# Degree of spin polarisation near the Fermi level, density of states near the Fermi level and net spin moment per atom of crystals that contain iron

The table lists the degree of spin polarisation near the Fermi level, density of states near the Fermi level and net spin moment per atom of 13 crystals that contain iron, calculated with WC in GPAW. We relax all structures with PBE before these calculations.

```
crystal     structure  degree of spin polarisation (%)  DOS within 0.2 eV of the Fermi level (states/eV per atom)  net moment per atom (μB)
FeCo          WC type                               51                                                      1.615                     1.980
FePdRh2          P4mm                                5                                                      1.437                     0.711
Fe3Ni      Cu3Au type                               37                                                      1.340                     1.976
Fe2As          P4/nmm                               71                                                      0.930                     1.090
AlFe3           Fm-3m                               44                                                      0.891                     1.479
Fe2Sb          P4/nmm                               31                                                      0.841                     1.571
FeB              Pnma                               74                                                      0.792                     0.574
FeNiGe2        Pmc2_1                               53                                                      0.764                     0.247
FeNi           P4/mmm                               41                                                      0.647                     1.627
TiFeB2         Pmn2_1                                6                                                      0.602                     0.297
FeCuP           P-62m                                6                                                      0.534                     0.620
TaFeSn2O6      P4/mmm                               47                                                      0.307                     0.392
Ca2NbFeO6        Pmm2                               48                                                      0.241                     0.382
```

FeCo has the largest net spin moment per atom in the table, at 1.980 μB, and FeNiGe2 the smallest, at 0.247 μB. Crystals with a larger net spin moment per atom mostly have a higher density of states near the Fermi level as well. Compare FeNi and FePdRh2. The net spin moment per atom of FeNi is larger, 1.627 μB against 0.711 μB, yet its density of states near the Fermi level of 0.647 states/eV per atom is lower than the 1.437 states/eV per atom of FePdRh2.